**Results for crystals of three elements: volume per atom and density**

The following table gives 20 crystals of three elements together with their volume per atom and density, as obtained from PBE calculations run in VASP.

| crystal | structure | volume per atom (Å³) | density (g/cm³) |
|---|---|---|---|
| Be2WN3 | Cmmm | 8.65 | 7.80 |
| TiMnH6 | Fm-3m | 10.15 | 2.23 |
| Al5Co2Ni3 | P4mm | 11.91 | 5.98 |
| TiH3Br | P4mm | 12.04 | 3.61 |
| LiGe4N3 | P-43m | 12.60 | 5.59 |
| Hf3TiO3 | P4mm | 13.34 | 11.23 |
| WSi2C3 | Cmmm | 13.67 | 5.59 |
| LiHf2O2 | P4/mmm | 15.86 | 8.29 |
| NbVS3 | cubic perovskite | 18.72 | 4.26 |
| Ge3Te2O | P-4m2 | 21.85 | 6.20 |
| WH3Cl4 | I4/m | 22.58 | 3.02 |
| VAgCl3 | P6_3/mmc | 22.78 | 3.87 |
| Ga3As2P | I-4m2 | 22.79 | 4.74 |
| GaAlAs2 | P1 | 23.64 | 4.33 |
| Ti2SnTe3 | P-4m2 | 23.78 | 6.95 |
| EuYS3 | cubic perovskite | 27.77 | 4.03 |
| Ga4Sb3As | P3m1 | 28.47 | 5.24 |
| Zr2Pb3C3 | Cmmm | 28.69 | 6.08 |
| SnPb3Se4 | Pm-3m | 29.53 | 7.42 |
| MgTl2O2 | I4/mmm | 29.90 | 5.17 |

The volume per atom is largest for MgTl2O2 (29.90 Å³) and smallest for Be2WN3 (8.65 Å³). The density and the volume per atom seem to vary independently in this set of crystals, with no clear pattern linking them. It is useful to remember that density equals the mean atomic mass divided by the volume per atom. If the mass is given in u and the volume in Å³, the ratio times 1.6605 is the density in g/cm³. Averaged over the 4 crystals that contain titanium, the volume per atom is 14.83 Å³. For the remaining crystals the average is 21.21 Å³. A similar density does not guarantee a similar volume per atom. Al5Co2Ni3 has 5.98 g/cm³ and Zr2Pb3C3 has 6.08 g/cm³, yet their volume per atom values are 11.91 Å³ and 28.69 Å³.